## Degree of spin polarisation near the Fermi level and volume per atom of crystals of space group Amm2

A table of 10 crystals of space group Amm2 is given below, with the degree of spin polarisation near the Fermi level and volume per atom of each. These quantities were computed with PBE, and the unnamed code was used for the calculations.

```
crystal,degree of spin polarisation (%),volume per atom (Å³)
Zr2VCoH6,16,8.388
VFeB2,10,8.616
ZrTiFe2H2,17,10.501
TiFe2SnH2,41,10.928
Fe4CoNi,64,11.607
Fe3CoNiPd,66,12.210
Co3PtSi2Ge2,46,12.947
Fe3CoAuPd,56,13.424
Mn5FeSn2,6,13.800
TiAl2CoPt2,4,14.289
```

Of all crystals in the table, Fe3CoNiPd has the highest degree of spin polarisation near the Fermi level, 66 %, while TiAl2CoPt2 has the lowest degree of spin polarisation near the Fermi level, 4 %. The volume per atom does not follow the degree of spin polarisation near the Fermi level in any clear way for the crystals listed here. The 6 crystals that contain cobalt have a mean degree of spin polarisation near the Fermi level of 42 %. For the others, a mean of 18 % is found.